# Calculated densities of states near the Fermi level of crystals of three elements

GPAW calculations with PBE provided the densities of states near the Fermi level of the 13 crystals of three elements in the table. These calculations used structures relaxed in advance with PBEsol. Unlike the other columns, the mean atomic mass is obtained directly from the formula and not from the calculations.

| crystal | structure | mean atomic mass (u) | DOS within 0.2 eV of the Fermi level (states/eV per atom) |
|---|---|---|---|
| NaLi6Sc | R-3m | 13.7 | 0.8 |
| CrFeB8 | P2/m | 19.4 | 0.2 |
| FeCo2Si6 | P-3m1 | 38.0 | 0.5 |
| TaMoO4 | Cmmm | 56.8 | 0.6 |
| ScInCu2 | Heusler | 71.7 | 0.4 |
| Mn2Fe5Pt | Amm2 | 73.0 | 1.2 |
| TiIrSi2 | P2_1/m | 74.1 | 0.5 |
| NiPdGe | P6_3/mmc | 79.2 | 0.6 |
| Ge3Pb2C3 | P3m1 | 83.5 | 0.3 |
| Zn3Te2Se | I4/mmm | 88.4 | 0.4 |
| Fe3RuSn4 | R3 | 92.9 | 0.9 |
| GaAuSe2 | P3m1 | 106.2 | 0.3 |
| AuRhPb4 | I422 | 188.1 | 0.5 |

Among the crystals listed, the mean atomic mass gives no clear indication of the density of states near the Fermi level.